The table lists substitution energy and change in volume per atom for 8 carbon-doped crystals that contain nitrogen, calculated with PET-OMat-S in UPET 0.3.1.

| crystal | crystal structure | defect | substitution energy (eV) | change in volume (%) |
|---|---|---|---|---|
| Al2PN | R3m | C-doped, cell of 28 atoms | 0.68 | -4.5 |
| ZrWN2 | P-6m2 | C-doped, cell of 32 atoms | 0.89 | 0.3 |
| Ga2PN | P3m1 | C-doped, cell of 36 atoms | 1.62 | -0.1 |
| Zn3BN3 | P4/mmm | C-doped, cell of 28 atoms | 2.00 | 0.5 |
| ScAl5N6 | C2/m | C-doped, cell of 36 atoms | 3.78 | 1.1 |
| Ga3AlN4 | P3m1 | C-doped, cell of 32 atoms | 3.87 | 1.0 |
| YScAl4N6 | Cm | C-doped, cell of 36 atoms | 4.29 | 0.9 |
| AlN | wurtzite | C-doped, cell of 36 atoms | 4.50 | 1.4 |

The data show a tendency for a larger change in volume per atom to go with a higher substitution energy. The tendency does not hold for C-doped ScAl5N6 compared with C-doped YScAl4N6. Although the change in volume per atom of C-doped ScAl5N6 is larger (1.1 % against 0.9 %), its substitution energy, 3.78 eV, is lower than the 4.29 eV of C-doped YScAl4N6. The highest substitution energy in the table belongs to C-doped AlN (4.50 eV), the lowest to C-doped Al2PN (0.68 eV).

Defect energies are for neutral defects and for atoms exchanged with the pure elements.